**Table of mean nearest-neighbour distance, density of states near the Fermi level and formation energy for crystals that contain nitrogen**

Using SIESTA with LDA, mean nearest-neighbour distance, density of states near the Fermi level and formation energy were computed for 11 crystals that contain nitrogen, and these values make up the table below.

```
crystal    structure  mean nearest-neighbour distance (Å)  DOS within 0.2 eV of the Fermi level (states/eV per atom)  formation energy (eV/atom)
InB3N4         P-6m2                               1.6952                                                       0.07                       0.417
NbVN2           P3m1                               1.8867                                                       0.52                      -1.332
Al2Ga2PN3         Cm                               1.9692                                                       0.03                      -0.954
WN          wurtzite                               1.9815                                                       0.65                      -0.640
TiN        NiAs type                               2.0949                                                       0.35                      -2.321
TaMo3N4         R-3m                               2.1430                                                       0.61                      -0.908
ZrNb2CN2        P3m1                               2.2088                                                       0.40                      -1.505
Zr3MoN4        P-6m2                               2.2109                                                       0.56                      -1.930
Zr3Hf2N5      I4/mmm                               2.2375                                                       0.30                      -2.436
ZrHf3N4        Pm-3m                               2.2396                                                       0.30                      -2.438
ZrHfN2        P4/mmm                               2.2503                                                       0.29                      -2.409
```

- Formation energy and mean nearest-neighbour distance tend to move in opposite directions here, a higher formation energy mostly coming with a smaller mean nearest-neighbour distance.
- WN runs against this trend. Its formation energy is higher than that of NbVN2 (-0.640 eV/atom against -1.332 eV/atom), yet its mean nearest-neighbour distance is larger (1.9815 Å against 1.8867 Å).
- Reading down the column, InB3N4 has the highest formation energy, 0.417 eV/atom, and ZrHf3N4 the lowest, -2.438 eV/atom.